For 12 crystals that contain hafnium, the volume per atom, density and effective hole mass were computed with PBE+D3(BJ) in GPAW 26.7.0, and the results appear in the table. No calculation was needed for the mean atomic mass, which followed from each formula.

| crystal | structure | volume per atom (Å³) | density (g/cm³) | hole mass (mₑ) | mean atomic mass (u) |
|---|---|---|---|---|---|
| Hf2SeS3 | P3m1 | 22.207 | 6.61 | 0.3 | 88.69 |
| Hf3PtS8 | P2/m | 20.876 | 6.54 | 0.6 | 82.25 |
| Hf3TeS5 | R3 | 23.328 | 6.51 | 0.4 | 91.49 |
| ZrHf3Se4S4 | Pm | 23.085 | 6.42 | 0.7 | 89.23 |
| ZrHf3Se2S6 | Pm | 22.338 | 6.05 | 0.4 | 81.42 |
| ZrHfN2Cl2 | C2/m | 17.023 | 5.99 | 0.9 | 61.44 |
| ZrHf3S8 | C2/m | 21.656 | 5.64 | 0.6 | 73.60 |
| Hf2TiS6 | C2/m | 20.525 | 5.37 | 0.6 | 66.36 |
| HfSn4S10 | C2/m | 22.393 | 4.81 | 0.5 | 64.93 |
| ZrHfSn2S8 | P3m1 | 22.253 | 4.75 | 0.8 | 63.63 |
| ZrHfTiS6 | R3 | 20.470 | 4.60 | 0.5 | 56.66 |
| HfTi3N4Cl4 | Cmm2 | 17.190 | 4.19 | 0.4 | 43.33 |

No crystal in the table exceeded the volume per atom of Hf3TeS5, which came to 23.328 Å³, and none fell below the 17.023 Å³ of ZrHfN2Cl2. Where the volume per atom was larger, the mean atomic mass was usually higher too.

A counterexample came from HfSn4S10 and Hf3PtS8: with 22.393 Å³ the volume per atom of HfSn4S10 was larger than the 20.876 Å³ of Hf3PtS8, but its mean atomic mass of 64.93 u was lower than 82.25 u. Similar volumes per atom did not mean similar mean atomic masses: Hf2SeS3 and ZrHfSn2S8 had 22.207 Å³ and 22.253 Å³, but 88.69 u and 63.63 u.